## The distance to the site's neighbours, change in volume per atom and substitution energy of niobium-doped crystals

The table below holds 10 niobium-doped crystals. Its columns give the distance to the site's neighbours, change in volume per atom and substitution energy. The values come from calculations with PBE in GPAW.

| crystal | crystal structure | defect | mean distance to neighbours (Å) | change in volume (%) | substitution energy (eV) |
|---|---|---|---|---|---|
| WMoSi2Ge2 | P4mm | Nb-doped, cell of 24 atoms | 2.7010 | 0.858 | -0.8 |
| WSi2 | I4/mmm | Nb-doped, −2.4% biaxial strain in the (001) plane, cell of 27 atoms | 2.6161 | 0.541 | -0.4 |
| MoP2 | P6_3/mmc | Nb-doped, cell of 24 atoms | 2.4667 | 0.603 | -0.2 |
| Ta | bcc | Nb-doped, cell of 32 atoms | 2.8638 | -0.056 | 0.0 |
| WSBr | F-43m | Nb-doped, cell of 24 atoms | 2.4027 | 1.189 | -1.2 |
| MoSiGe | I4mm | Nb-doped, cell of 27 atoms | 2.6996 | 0.892 | -0.1 |
| HfTi3O8 | Cmmm | Nb-doped, cell of 24 atoms | 2.0001 | 1.629 | 1.2 |
| TaSi3C4 | P3m1 | Nb-doped, cell of 32 atoms | 2.0785 | -0.090 | 0.1 |
| Cu2ZnSnS4 | I-4 | Nb-doped, cell of 32 atoms | 2.3634 | -0.770 | -0.6 |
| TaB2 | P6/mmm | Nb-doped, +0.75% biaxial strain in the (0001) plane, cell of 24 atoms | 2.4496 | -0.009 | -0.3 |

The range of the distance to the site's neighbours runs from 2.0001 Å for Nb-doped HfTi3O8 to 2.8638 Å for Nb-doped Ta. In this table, knowing the distance to the site's neighbours of a crystal tells us little about its substitution energy.

We treat only neutral defects. The energies assume atoms come from or go to the pure elements.